Calculated values of the transverse speed of sound and Poisson's ratio are presented for 9 crystals of three elements. The calculations were carried out with MACE 0.3.16 at the MACE-MPA-0 level. Values of the mean atomic mass are derived from the formula rather than from the calculations.

| crystal | mean atomic mass (u) | transverse speed of sound (km/s) | Poisson's ratio |
|---|---|---|---|
| CeNi4Pb (Cmmm) | 97.02 | 2.00 | 0.33 |
| Cu3Ag3Sn2 (Pmm2) | 93.96 | 1.56 | 0.37 |
| Co3CuTe4 (P2/m) | 93.84 | 1.99 | 0.33 |
| MnNi2Pt (Pmmm) | 91.85 | 2.62 | 0.30 |
| HfTaSi4 (C2/m) | 78.63 | 3.53 | 0.23 |
| SiGe2Sn (P-4m2) | 73.01 | 2.19 | 0.32 |
| HfGeO4 (Fmmm) | 52.52 | 1.86 | 0.43 |
| Cr8CN3 (C222) | 39.17 | 3.58 | 0.32 |
| Al8CoNi3 (C2/m) | 37.57 | 3.44 | 0.30 |

Of the crystals considered, HfGeO4 has the highest Poisson's ratio, at 0.43, whereas HfTaSi4 has the lowest, at 0.23. A higher transverse speed of sound is, for the most part, accompanied by a lower Poisson's ratio. Comparing Cr8CN3 with MnNi2Pt illustrates a departure from the trend. With a transverse speed of sound of 3.58 km/s against 2.62 km/s, Cr8CN3 might be expected to follow the pattern, yet its Poisson's ratio of 0.32 is higher than the 0.30 found for MnNi2Pt. Despite an almost identical transverse speed of sound, at 3.53 km/s for HfTaSi4 and 3.58 km/s for Cr8CN3, the two crystals differ markedly in Poisson's ratio: 0.23 against 0.32.